Crystals that contain molybdenum compared by shear modulus, longitudinal speed of sound, formation energy and Poisson's ratio

Here we collect the shear modulus, longitudinal speed of sound, formation energy and Poisson's ratio of 9 crystals that contain molybdenum. Every value was calculated with SevenNet-0, using SevenNet 0.13.0.

```
crystal	structure	shear modulus (GPa)	longitudinal speed of sound (km/s)	formation energy (eV/atom)	Poisson's ratio
TiMo2CN2	P-6m2	98.9	7.676	-0.6393	0.3555
NbMoSiC	P-6m2	56.1	6.628	-0.4661	0.3885
WMo3N4	P-6m2	106.7	6.877	-0.3929	0.3662
WMoN2	Cc	140.4	6.705	-0.3780	0.3303
TaW2Mo	P2/m	44.1	4.460	-0.1969	0.4202
CoMoSi	half-Heusler	24.6	5.483	-0.1888	0.4357
ReW2Mo	Ama2	82.3	5.207	-0.1269	0.3900
Re2WMo5	P-4m2	79.7	5.617	-0.1152	0.3855
Co4RuMo3	C2	51.8	5.689	0.0205	0.4036
```

No crystal here goes above the longitudinal speed of sound of TiMo2CN2, which is 7.676 km/s, or below that of TaW2Mo, which is 4.460 km/s. On the whole, crystals with a higher longitudinal speed of sound have a lower Poisson's ratio, though not every pair follows this. Not every crystal fits, though. TiMo2CN2 has a higher longitudinal speed of sound than WMoN2 (7.676 km/s against 6.705 km/s), yet a higher Poisson's ratio (0.3555 against 0.3303). On average, the longitudinal speed of sound is 7.086 km/s for the 3 crystals that contain nitrogen and 5.514 km/s for the rest.